### Results on linear thermal expansion coefficient at 300 K, mean nearest-neighbour distance, longitudinal speed of sound and formation energy for crystals that contain platinum

Calculations with PBEsol in VASP 6.6.1 have now been completed for 12 crystals that contain platinum, and the table presents the resulting linear thermal expansion coefficient at 300 K, mean nearest-neighbour distance, longitudinal speed of sound and formation energy.

```
crystal        structure  linear thermal expansion at 300 K (×10⁻⁶/K)  mean nearest-neighbour distance (Å)  longitudinal speed of sound (km/s)  formation energy (eV/atom)
ZrPt3         Cu3Au type                                         7.92                                 2.83                                 4.8                     -1.0575
Lu3YPt4Sb4         P-43m                                         9.20                                 2.79                                 4.0                     -1.1917
In2Pt       antifluorite                                        11.31                                 2.76                                 3.7                     -0.4814
PdPt              P4/mmm                                         9.07                                 2.75                                 4.5                     -0.0330
PdPt2Te6             R-3                                        10.48                                 2.69                                 3.5                     -0.3980
PtRe                Pmma                                         6.44                                 2.69                                 5.1                     -0.0781
VPt2                Immm                                         7.88                                 2.67                                 5.2                     -0.5753
ZrPtSi              Pnma                                         7.51                                 2.56                                 5.7                     -1.2426
K2PtCl4           P4/mmm                                        44.98                                 2.56                                 2.7                     -1.3751
HfPtRuSi2          I-4m2                                         8.16                                 2.46                                 5.4                     -0.8338
Pd3PtAs8             R-3                                         8.44                                 2.45                                 5.1                     -0.4075
PtSi                Pnma                                         8.55                                 2.42                                 4.9                     -0.7388
```

- A larger linear thermal expansion coefficient at 300 K is, for the most part, accompanied by a lower longitudinal speed of sound.
- HfPtRuSi2 and PtRe form an exception: the larger linear thermal expansion coefficient at 300 K belongs to HfPtRuSi2 (8.16 ×10⁻⁶/K, compared with 6.44 ×10⁻⁶/K), whereas its longitudinal speed of sound (5.4 km/s) is higher than that of PtRe (5.1 km/s).
- Likewise, Pd3PtAs8 has a larger linear thermal expansion coefficient at 300 K than ZrPt3 (8.44 ×10⁻⁶/K and 7.92 ×10⁻⁶/K, respectively), while the longitudinal speed of sound of Pd3PtAs8, 5.1 km/s, is higher than the value of 4.8 km/s found for ZrPt3.
- Of the crystals in the table, K2PtCl4 has the largest linear thermal expansion coefficient at 300 K, at 44.98 ×10⁻⁶/K, and PtRe the smallest, at 6.44 ×10⁻⁶/K.